The table lists density of states near the Fermi level, maximum shift of a host atom and outward shift of the neighbours for 7 point defects in crystals that contain copper, calculated with PBEsol in GPAW.

```
crystal   crystal structure                               defect  DOS within 0.4 eV of the Fermi level (states/eV per atom)  max. shift of a host atom (Å)  mean outward shift of neighbours (Å)
CuO                P4_2/mmc          O vacancy, cell of 31 atoms                                                       0.57                           0.16                                 -0.16
ZrCu4Ag               F-43m  Cu-on-Zr antisite, cell of 24 atoms                                                       0.48                           0.03                                 -0.03
TiAl2Cu              P4/mmm  Al-on-Ti antisite, cell of 32 atoms                                                       0.43                           0.13                                 -0.03
BaCu4As2               R-3m         As vacancy, cell of 27 atoms                                                       0.33                           1.27                                 -0.14
Al6CuPt              P4/mmm  Al-on-Pt antisite, cell of 32 atoms                                                       0.32                           0.09                                  0.01
Al5CuWMo             P4/mmm   Cu-on-W antisite, cell of 32 atoms                                                       0.23                           0.10                                  0.00
SrCuP              P6_3/mmc         Cu vacancy, cell of 23 atoms                                                       0.18                           0.09                                  0.05
```

Outward shift of the neighbours and density of states near the Fermi level tend to move in opposite directions: where outward shift of the neighbours is larger, density of states near the Fermi level is mostly lower. The tendency does not hold for the Cu-on-Zr antisite in ZrCu4Ag and the As vacancy in BaCu4As2. Although the outward shift of the neighbours of the Cu-on-Zr antisite in ZrCu4Ag (-0.03 Å) is larger than that of the As vacancy in BaCu4As2 (-0.14 Å), its density of states near the Fermi level (0.48 states/eV per atom) is higher than that of the As vacancy in BaCu4As2 (0.33 states/eV per atom). Of the crystals listed, the O vacancy in CuO has the highest density of states near the Fermi level and the Cu vacancy in SrCuP the lowest.